**Electron affinity and ionisation energy in a set of films that contain carbon**

This section reports calculated electron affinity and ionisation energy for 12 films that contain carbon. All values come from PBE calculations carried out in Quantum ESPRESSO 7.5.

```
crystal          crystal structure                   film  electron affinity (eV)  ionisation energy (eV)
Al2CS(11-20)                  P3m1                  3.5 Å                   3.448                    5.26
Al4TeC2S(11-20)                  –  7 Å, S at the surface                   4.027                    5.11
Tl2CO(11-20)                  P3m1                  7.7 Å                   5.000                    5.02
Si4GeC(010)                     Cm                  5.4 Å                   4.937                    4.95
In2CO(11-20)                  P3m1                  7.4 Å                   4.889                    4.91
Si4GeC3(010)                    Cm                  8.1 Å                   4.224                    4.77
TiSi3C4(11-20)                P3m1                  7.8 Å                   3.880                    4.68
HfTi2Si3C6(010)                 Cm                 14.5 Å                   3.679                    4.20
BaCd2TeC(11-20)               P3m1                  8.8 Å                   3.189                    3.86
Si3Pb2C5(100)                   C2                  7.5 Å                   3.404                    3.70
ZrSiC2(11-20)                  R3m                  9.9 Å                   2.859                    3.61
Li3LaSeC(11-20)               P3m1                  6.1 Å                   2.197                    3.15
```

There is a general tendency for the electron affinity to be larger where the ionisation energy is higher, although the pattern is not strict. One departure from the trend involves Al2CS(11-20) and In2CO(11-20). The ionisation energy is 5.26 eV for Al2CS(11-20) and 4.91 eV for In2CO(11-20), whereas the electron affinity is 3.448 eV and 4.889 eV respectively, so the electron affinity of Al2CS(11-20) is smaller despite its higher ionisation energy. Of the crystals listed, Tl2CO(11-20) has the largest electron affinity, at 5.000 eV, and Li3LaSeC(11-20) the smallest electron affinity, at 2.197 eV.